**Single layers that contain iodine and their band gap and in-plane Young's modulus**

So far, 8 single layers that contain iodine have been calculated with PBEsol in GPAW, and their band gap and in-plane Young's modulus are listed in the table.

| crystal | band gap (eV) | in-plane Young's modulus (N/m) |
|---|---|---|
| Mg2IBr3 | 3.4 | 26.45 |
| SnIBr | 2.1 | 15.33 |
| PbIBr | 2.6 | 14.12 |
| ScTeI | 1.2 | 36.36 |
| MgI2 | 3.6 | 29.00 |
| FeI2 | 0.0 | 36.90 |
| SrIBr | 4.4 | 14.92 |
| YTeI | 1.9 | 29.26 |

At 4.4 eV, the band gap of SrIBr is the largest in the set, while FeI2 comes lowest with 0.0 eV. In general, the in-plane Young's modulus is lower where the band gap is larger, with some exceptions. For MgI2 and SnIBr, things go the other way: MgI2 leads in band gap with 3.6 eV against 2.1 eV, but its in-plane Young's modulus is higher, at 29.00 N/m compared with 15.33 N/m.